Calculated values of volume per atom and band gap are reported here for 14 crystals that contain beryllium. They were obtained with VASP at the PBEsol level.

```
crystal,structure,volume per atom (Å³),band gap (eV)
BeO,rock salt,5.94,8.234
BeSiN2,P3m1,8.42,2.719
MgBe2P2,P-3m1,14.08,0.563
Zn4BeCdHg2Te4Se4,Fmm2,26.45,0.352
Zn2BeHgTe2Se2,Pmm2,24.93,0.301
CaBe2Sb2,P-3m1,21.62,0.180
Be2Ru,P6_3/mmc,9.36,0.000
VMnBe,Ama2,10.41,0.000
HfTi3Be4Si4,P2/m,12.78,0.000
MnBe3Au3Hg,R3,13.98,0.000
Be4GaRe,F-43m,9.79,0.000
Pr3BePS4,P-43m,23.52,0.000
TiBeCo2,Heusler,10.50,0.000
TiBe12,I4/mmm,8.48,0.000
```

Across the table, the volume per atom is largest for Zn4BeCdHg2Te4Se4 (26.45 Å³) and smallest for BeO (5.94 Å³). For the crystals considered here, knowing the band gap gives little indication of the volume per atom. As is usual for PBEsol, the calculated band gaps are expected to be smaller than those obtained from measurement. Calculations of this kind do not show whether all of these crystals can be made, and some of them exist only on paper.